### Films that contain tellurium, calculated work function and density of states near the Fermi level

The following table gives work function and density of states near the Fermi level for 12 films that contain tellurium. These are calculated values, obtained with VASP at the PBEsol level. Relaxed structures from PBE served as the starting point for these calculations.

```
crystal	crystal structure	film	work function (eV)	DOS within 0.2 eV of the Fermi level (states/eV per atom)
ZrTe(001)	Pnma	14.0 Å	3.82	0.8
CrNiTe2(11-20)	P-3m1	8.0 Å	4.66	0.8
NiPdTe4(010)	C2/m	8.0 Å	4.75	0.6
Pt3Te4Se2(10-10)	–	10 Å, Se at the surface	5.30	0.6
ReTe2(001)	Pa-3	13.1 Å	4.65	0.6
Ni2Pd3Te5(11-20)	–	10 Å, Ni at the surface	4.70	0.6
CoTe2(010)	Pnnm	12.6 Å	4.83	0.5
PtTe(11-20)	R-3m	7.9 Å	4.86	0.5
PtTeSe(11-20)	P3m1	9.8 Å	5.02	0.4
Sc2Te2Se(11-20)	P-6m2	6.5 Å	4.17	0.4
ScSb3Te2Se(11-20)	R3m	10.4 Å	4.19	0.3
PtSn3Te8(10-10)	P-3m1	3.7 Å	4.66	0.3
```

The largest work function belongs to Pt3Te4Se2(10-10) (5.30 eV) and the smallest to ZrTe(001) (3.82 eV). Comparing work function with density of states near the Fermi level across the table shows no obvious pattern.